Change in volume per atom and distance to the site's neighbours in point defects in crystals that contain selenium, calculated values

The table lists change in volume per atom and distance to the site's neighbours for 11 point defects in crystals that contain selenium. All values were calculated with PET-OMat-S in UPET.

| crystal | crystal structure | defect | change in volume (%) | mean distance to neighbours (Å) |
|---|---|---|---|---|
| InHgPSe | R3m | 25% Ga | -3.02 | 2.4723 |
| In8TeSeS6 | Cm | 6.25% Sn | -1.70 | 2.7866 |
| InAgSe2 | I-42d | P-doped, cell of 40 atoms | -0.74 | 2.4735 |
| CdSe | wurtzite | 5.56% Ti | -0.43 | 2.5450 |
| Mg3ZnCd2Se6 | Cm | 8.33% P | -0.34 | 2.4654 |
| NbTl3Se4 | I-43m | Mo-doped, cell of 32 atoms | 0.08 | 2.3424 |
| Al2CdSe4 | spinel | 12.5% As | 0.36 | 2.5589 |
| Zn2SeS | P-4m2 | 12.5% Mn | 0.86 | 2.4556 |
| Cd2TeSe | Pmn2_1 | 25% Bi | 0.90 | 2.8746 |
| GaCuSe2 | I-42d | Cr-doped, cell of 32 atoms | 1.41 | 2.5273 |
| Bi2SeO2 | I4/mmm | Re-doped, cell of 45 atoms | 2.33 | 1.8773 |

- Distance to the site's neighbours ranges from 1.8773 Å for Re-doped Bi2SeO2 to 2.8746 Å for Cd2TeSe with 25% Bi.
- Distance to the site's neighbours says little about change in volume per atom in this set. No clear pattern shows.
- InHgPSe with 25% Ga and Zn2SeS with 12.5% Mn have nearly the same distance to the site's neighbours, 2.4723 Å and 2.4556 Å. Their change in volume per atom differs clearly: -3.02 % for InHgPSe with 25% Ga, 0.86 % for Zn2SeS with 12.5% Mn.